We calculated longitudinal speed of sound, elastic constant C33 and Debye temperature for 13 crystals of space group P3m1. All values come from PET-OMat-S calculations carried out in UPET.

```
crystal,longitudinal speed of sound (km/s),C33 (GPa),elastic Debye temperature (K)
ZrHf2CN2,6.24,398.9,529.5
ZrHf2MoN4,6.16,480.5,492.0
AlCuRh,5.39,289.4,384.5
HfCrC,4.82,300.3,353.4
MnFePd9Pt,4.38,253.8,294.5
Ga6Sb3As2P,4.30,108.3,277.1
In2CoNi2,4.10,199.7,232.9
InAlSb2,3.86,87.4,220.3
In3NiAg,3.53,132.1,215.8
CdHgS2,3.53,85.2,187.3
InNi3AuBi,3.50,168.6,187.5
Cd2TeSe,3.24,65.3,165.8
ZnHgTeSe,3.08,78.8,166.3
```

Of all the entries, ZrHf2MoN4 reaches the highest elastic constant C33 and Cd2TeSe the lowest, with 480.5 GPa and 65.3 GPa respectively. On the whole, Debye temperature and elastic constant C33 rise together in this table: where the Debye temperature is higher, the elastic constant C33 is mostly higher too. A departure from this pattern is seen for Ga6Sb3As2P and InNi3AuBi. Their Debye temperatures are 277.1 K and 187.5 K, so Ga6Sb3As2P has the higher Debye temperature, but the elastic constants C33 are 108.3 GPa and 168.6 GPa, so the elastic constant C33 of Ga6Sb3As2P is lower. The mean elastic constant C33 is 393.2 GPa for the 3 crystals that contain hafnium and 146.9 GPa for all other entries. The calculations describe the crystals as given, but they cannot show whether each one can be made, and some have so far existed only on paper.